### Summary of calculated densities in crystals of space group P4/mmm

We calculated the densities of 12 crystals of space group P4/mmm with r2SCAN, using the unnamed plane-wave code, and collect the results here. The mean atomic mass is not a result of the calculations. It follows directly from the formula.

| crystal | mean atomic mass (u) | density (g/cm³) |
|---|---|---|
| Bi | 209 | 10.07 |
| Ba2ScCuO4 | 56 | 5.47 |
| Ca2TeSe | 72 | 4.04 |
| CoPt | 127 | 15.79 |
| TaSn | 150 | 12.68 |
| NbRu | 97 | 10.21 |
| YbBiSb2O4 | 86 | 7.78 |
| NbBr3 | 83 | 3.88 |
| FePt | 125 | 14.97 |
| LuYN2 | 73 | 8.65 |
| SbP | 76 | 6.12 |
| Ba2SeO | 92 | 5.08 |

The density and the mean atomic mass tend to move in the same direction here, so crystals with a higher density generally have a higher mean atomic mass. One exception is LuYN2, with a density of 8.65 g/cm³ and a mean atomic mass of 73 u, compared with Ba2SeO, with a density of 5.08 g/cm³ and a mean atomic mass of 92 u. Its density is higher, but its mean atomic mass is lower. Density is mean atomic mass over volume per atom, so heavier atoms can still give a lower density if they are spread out enough. That is the case for Ba2SeO, with 30.19 Å³ per atom against 14.00 Å³ for LuYN2. Comparing Ba2ScCuO4 with NbBr3 gives a further exception. The density is higher for Ba2ScCuO4 (5.47 g/cm³ against 3.88 g/cm³), but the mean atomic mass of Ba2ScCuO4 is lower (56 u against 83 u). For NbBr3 the atoms are heavier than for Ba2ScCuO4, but the volume per atom is larger as well, 35.64 Å³ against 16.98 Å³. This extra room is what makes NbBr3 the less dense crystal. Of all the crystals listed, CoPt has the highest density (15.79 g/cm³) and NbBr3 the lowest (3.88 g/cm³).